Below are calculated values of the Poisson's ratio and Young's modulus for 9 crystals of space group Amm2, obtained with PBEsol in the unnamed plane-wave code.

| crystal | Poisson's ratio | Young's modulus (GPa) |
|---|---|---|
| Cu2AuSn | 0.4082 | 66 |
| Ni2BC | 0.4143 | 139 |
| CoCu | 0.3402 | 191 |
| CoRh | 0.3038 | 284 |
| Ti3Mo3Si4 | 0.2514 | 295 |
| ZrHf3CN3 | 0.2311 | 437 |
| NbW2CN2 | 0.2456 | 576 |
| TaW2CN2 | 0.2467 | 587 |
| VW2CN2 | 0.2307 | 617 |

The highest Poisson's ratio in the table belongs to Ni2BC, at 0.4143, while VW2CN2 has the lowest, at 0.2307. There is a general tendency for the Young's modulus to be lower where the Poisson's ratio is higher. TaW2CN2 and ZrHf3CN3 go against this tendency: with a Poisson's ratio of 0.2467, TaW2CN2 exceeds ZrHf3CN3 (0.2311) in this respect, yet its Young's modulus, 587 GPa, is higher than that of ZrHf3CN3, 437 GPa. Each step down the group increases the Poisson's ratio, as the series VW2CN2 0.2307, NbW2CN2 0.2456, TaW2CN2 0.2467 shows. Taken as a group, the 4 crystals that contain nitrogen average 0.2385 in Poisson's ratio, against 0.3436 for all other entries. Some of these crystals exist only on paper, and calculations like these do not show which of them can be made.